### Crystals of space group C2: volume per atom, formation energy and maximum atomic spin moment

Here are 12 crystals of space group C2. For each I give the volume per atom, formation energy and maximum atomic spin moment as I calculated them at the PBE+U level with VASP 6.6.1.

```
crystal       volume per atom (Å³)  formation energy (eV/atom)  max. spin moment of an atom (μB)
Na5Mn2Ni5O12                 10.17                       −1.55                               3.3
Na2Ni2O3F2                   14.89                       −1.60                               2.0
Cd4Fe6MoO16                  16.91                       −1.62                               4.2
Ba4Fe8CoO17                  13.76                       −1.99                               4.3
Li4Mn3GaO8                    9.48                       −2.16                               3.9
CaFe2GeO6                    12.36                       −2.22                               4.3
V2Mn2O5F7                    12.77                       −2.44                               3.6
K2Co2F7                      14.86                       −2.62                               3.3
MgMn2F10                     13.37                       −2.74                               2.9
Sr6Gd2In4O15                 16.65                       −2.78                               6.8
Cr4OF11                      12.53                       −2.89                               2.9
SrMnCuF7                     13.32                       −2.91                               3.8
```

Formation energy and maximum atomic spin moment don't seem to be connected here in any obvious way. I averaged the formation energy separately: −2.14 eV/atom for the 9 crystals that contain oxygen, and −2.76 eV/atom for the rest.